Volumes per atom of crystals that contain ruthenium

The values in the table were obtained from PET-OMAD-S calculations in UPET and cover the volumes per atom of 16 crystals that contain ruthenium. The mean atomic mass was taken from the chemical formula and was not calculated.

```
crystal         structure  volume per atom (Å³)  mean atomic mass (u)
Ta5NbRu6             C2/m                15.489                 133.7
VRuO4                Cmmm                 9.894                  36.0
Ti3RuOs2            P-3m1                14.265                 104.2
IrRu2           CdI2 type                13.586                 131.5
CuRu                 R-3m                12.615                  82.3
RuC2                 Pmmn                 9.617                  41.7
Ru2P         antifluorite                13.723                  77.7
GaRu                 Pnma                14.410                  85.4
RuSi                 Pnma                13.225                  64.6
AlCu2Ru           Heusler                12.474                  63.8
AgRuO3              Fd-3m                12.383                  51.4
RuO2                 Pa-3                 9.325                  44.4
Ni2Ir3RuSi3          P3m1                14.032                  97.7
Al3Cu3Ru4            C2/m                12.778                  67.6
NbVRu2N4               Cm                 9.716                  50.3
LaRu3Si2           P6/mmm                16.349                  83.0
```

- In this set, the volume per atom was largest for LaRu3Si2, with 16.349 Å³, and smallest for RuO2, with 9.325 Å³.
- Across the table, the volume per atom was generally larger for crystals whose mean atomic mass was higher.
- IrRu2 did not follow this tendency. Its mean atomic mass was higher than that of LaRu3Si2 (131.5 u against 83.0 u), yet its volume per atom was smaller, at 13.586 Å³ against 16.349 Å³.
- Splitting the table gave a mean volume per atom of 10.534 Å³ for the 3 crystals that contain oxygen and of 13.252 Å³ for the rest.